The following table gives work function, surface energy and mean nearest-neighbour distance for 13 films that contain vanadium. Each value is a calculated one. The method is PBEsol, and the program is VASP.

```
crystal       crystal structure    film  work function (eV)  surface energy (J/m²)  mean nearest-neighbour distance (Å)
V4GaS8(001)               F-43m  14.4 Å                 5.3                  0.376                                 2.27
VSb2(101)                I4/mcm   4.2 Å                 4.2                  0.954                                 2.53
VC(001)               rock salt  22.6 Å                 4.3                  1.468                                 2.03
VNiP(110)          half-Heusler   3.8 Å                 4.4                  1.724                                 2.28
Ta4VC5(010)                Immm   6.6 Å                 3.7                  1.729                                 2.12
V2O3(0001)                 R-3c   9.5 Å                 3.3                  1.887                                 1.88
ZrVNi4(100)                C2/m  15.5 Å                 4.8                  2.376                                 2.46
V2SiC(11-20)               R-3m   5.7 Å                 3.9                  2.639                                 2.09
VPt2(001)                  Immm  12.6 Å                 5.4                  2.646                                 2.67
VMo3(010)                  Cmmm   4.4 Å                 4.6                  3.033                                 2.52
VNi2(010)                  Immm   3.5 Å                 4.7                  3.225                                 2.38
NbVC2(11-20)              P-6m2   7.6 Å                 3.9                  3.245                                 1.95
VIr(110)                 P4/mmm  11.5 Å                 4.8                  3.309                                 2.60
```

Crystals with a larger work function mostly have a larger mean nearest-neighbour distance as well. V4GaS8(001) and VSb2(101) break the pattern. The work function is 5.3 eV for V4GaS8(001) and 4.2 eV for VSb2(101). The mean nearest-neighbour distance is 2.27 Å for V4GaS8(001) and 2.53 Å for VSb2(101), so that of V4GaS8(001) is smaller. In this table, the mean nearest-neighbour distance of VPt2(001) is the largest, at 2.67 Å. That of V2O3(0001) is the smallest, at 1.88 Å.